**Table of volume per atom and minimum direct gap for crystals that contain zinc**

This table contains calculated volume per atom and minimum direct gap for 11 crystals that contain zinc. Method: r2SCAN. Code: VASP 6.6.1.

```
crystal	volume per atom (Å³)	minimum direct gap (eV)
TiZnF6 (R-3)	12.72	4.6
HfZn2SiO6 (P2_1/c)	9.69	4.1
Mg3ZnSeS3 (Pm)	22.67	3.2
Mg2Zn2SeS3 (R3m)	21.83	2.4
Zn3Be2TeS4 (R3m)	19.14	1.9
ZnCd3SeS3 (Pm)	24.72	1.6
ZnAgSbO4 (I-4)	16.18	0.9
Zn3Te2Se (C222)	24.12	0.9
Zn3HgTe2Se2 (Pmm2)	27.18	0.7
Zn2CdTe2Se (P3m1)	28.66	0.6
ZnCu2SnSe3S (P1)	22.24	0.2
```

The table shows a broad inverse relation between minimum direct gap and volume per atom: a larger minimum direct gap usually accompanies a smaller volume per atom. A deviation: Mg3ZnSeS3 has minimum direct gap 3.2 eV and volume per atom 22.67 Å³, while ZnAgSbO4 has minimum direct gap 0.9 eV and volume per atom 16.18 Å³. Although the minimum direct gap of Mg3ZnSeS3 is larger, its volume per atom is larger. ZnCd3SeS3 and ZnCu2SnSe3S also depart from the tendency. ZnCd3SeS3 has the larger minimum direct gap (1.6 eV against 0.2 eV), but its volume per atom, 24.72 Å³, is larger than that of ZnCu2SnSe3S, 22.24 Å³. For the 7 members that contain selenium, the mean volume per atom is 24.49 Å³. For all other members it is 14.43 Å³.